# Point defects in crystals that contain sulfur: substitution energy, distance to the site's neighbours and change in volume per atom

For 7 point defects in crystals that contain sulfur, substitution energy, distance to the site's neighbours and change in volume per atom were calculated with MACE 0.3.16 at the MACE-MPA-0+D3(BJ) level, and the results are collected below.

```json
[
  {"crystal": "Zr2HfSeS5", "crystal structure": "P3m1", "defect": "As-doped, cell of 36 atoms", "substitution energy (eV)": 1.9, "mean distance to neighbours (Å)": 2.731, "change in volume (%)": -0.2},
  {"crystal": "Ga2In2Se3S", "crystal structure": "P3m1", "defect": "Br-doped, cell of 32 atoms", "substitution energy (eV)": 0.0, "mean distance to neighbours (Å)": 2.641, "change in volume (%)": 0.7},
  {"crystal": "PtS2", "crystal structure": "CdI2 type", "defect": "Cl-doped, −0.8% biaxial strain in the (0001) plane, cell of 27 atoms", "substitution energy (eV)": 0.4, "mean distance to neighbours (Å)": 2.527, "change in volume (%)": 0.1},
  {"crystal": "ZnHgS2", "crystal structure": "P3m1", "defect": "Ag-doped, cell of 32 atoms", "substitution energy (eV)": 0.5, "mean distance to neighbours (Å)": 2.461, "change in volume (%)": -0.8},
  {"crystal": "In5AgSe4S4", "crystal structure": "P-42m", "defect": "Al-doped, cell of 28 atoms", "substitution energy (eV)": -0.9, "mean distance to neighbours (Å)": 2.357, "change in volume (%)": -1.9},
  {"crystal": "FeAg2SnS4", "crystal structure": "Fmm2", "defect": "Al-doped, cell of 32 atoms", "substitution energy (eV)": -1.6, "mean distance to neighbours (Å)": 2.273, "change in volume (%)": -1.9},
  {"crystal": "Mo4Se5S3", "crystal structure": "P3m1", "defect": "N-doped, cell of 36 atoms", "substitution energy (eV)": 2.2, "mean distance to neighbours (Å)": 2.036, "change in volume (%)": -1.0}
]
```

Looking across the table, change in volume per atom and distance to the site's neighbours tend to rise together, although the trend is not strict. For N-doped Mo4Se5S3 and Al-doped In5AgSe4S4, things go the other way: N-doped Mo4Se5S3 leads in change in volume per atom with -1.0 % against -1.9 %, but its distance to the site's neighbours is smaller, at 2.036 Å compared with 2.357 Å.